The table below lists maximum shift of a host atom and outward shift of the neighbours for 12 point defects in crystals that contain oxygen, calculated with SevenNet-l3i5 in SevenNet.

| crystal | crystal structure | defect | max. shift of a host atom (Å) | mean outward shift of neighbours (Å) |
|---|---|---|---|---|
| Ir2RuWO8 | Cmmm | Ir vacancy, cell of 23 atoms | 0.21 | 0.132 |
| ZrSn3O8 | Immm | O vacancy (site 3 of 3), cell of 23 atoms | 0.41 | 0.020 |
| MgTi2MnO6 | R3 | Ti-on-Mn antisite, cell of 40 atoms | 0.14 | −0.109 |
| CeO2 | fluorite | Ce vacancy, cell of 23 atoms | 0.13 | 0.126 |
| Cu2O | Pn-3m | O vacancy, cell of 23 atoms | 0.33 | −0.332 |
| SrTiO3 | I4/mcm | Ti-on-Sr antisite, cell of 40 atoms | 0.63 | −0.093 |
| AlInCuO4 | R3m | Al-on-Cu antisite, cell of 28 atoms | 0.20 | −0.130 |
| ScFeBi2O6 | R3 | Bi vacancy (site 2 of 2), cell of 29 atoms | 0.43 | 0.211 |
| MgZnO2 | Cmmm | O vacancy (site 2 of 2), cell of 31 atoms | 0.22 | −0.142 |
| TiNbO4 | P-42_1m | Ti-on-Nb antisite, cell of 24 atoms | 0.09 | −0.030 |
| Ba2ZrTiO6 | Fm-3m | Ba vacancy, cell of 29 atoms | 0.09 | 0.051 |
| ZrHfGe2O8 | I-4 | Hf-on-Ge antisite (site 1 of 2), cell of 24 atoms | 0.18 | 0.175 |

A plot of the outward shift of the neighbours against the maximum shift of a host atom for these crystals would show no clear trend.